### Computed values of density of states near the Fermi level and mean nearest-neighbour distance for crystals that contain nitrogen

We start with 13 crystals that contain nitrogen. Their density of states near the Fermi level and mean nearest-neighbour distance were calculated with PBEsol in VASP, and the table shows the results. The mean atomic mass in the table is not a calculated result. It follows directly from the chemical formula.

```
crystal             DOS within 0.2 eV of the Fermi level (states/eV per atom)  mean atomic mass (u)  mean nearest-neighbour distance (Å)
InBi3N4 (Pmmm)                                                            0.1                  99.7                                 2.44
In3Ag3Bi2N2 (P4mm)                                                        0.4                 111.4                                 2.41
Cd2NF (R-3m)                                                              0.2                  64.5                                 2.38
Ag3IrN (Pm-3m)                                                            0.8                 106.0                                 2.25
ZrHf2MoN4 (P3m1)                                                          0.4                  75.0                                 2.23
Ti4AlCoN2 (P-6m2)                                                         0.7                  38.2                                 2.21
ZrTiTa2N4 (Pmm2)                                                          0.4                  69.6                                 2.17
TiWN (P4/nmm)                                                             0.8                  81.9                                 2.13
TiNbMoN3 (P3m1)                                                           0.4                  46.5                                 2.13
Hf2Nb2SiN5 (Immm)                                                         0.4                  64.1                                 2.11
Co2Cu2N (P4/mmm)                                                          1.2                  51.8                                 2.01
Al2GaAsN2 (Cm)                                                            0.1                  37.8                                 2.00
CsN3 (I4/mcm)                                                             0.9                  43.7                                 1.72
```

The mean nearest-neighbour distance is largest for InBi3N4 (2.44 Å) and smallest for CsN3 (1.72 Å). Crystals with a higher mean atomic mass tend to have a larger mean nearest-neighbour distance as well, although the trend is not strict. Hf2Nb2SiN5 and Ti4AlCoN2 are an example that does not fit. Although the mean atomic mass of Hf2Nb2SiN5 is higher (64.1 u, versus 38.2 u for Ti4AlCoN2), its mean nearest-neighbour distance is smaller (2.11 Å, versus 2.21 Å).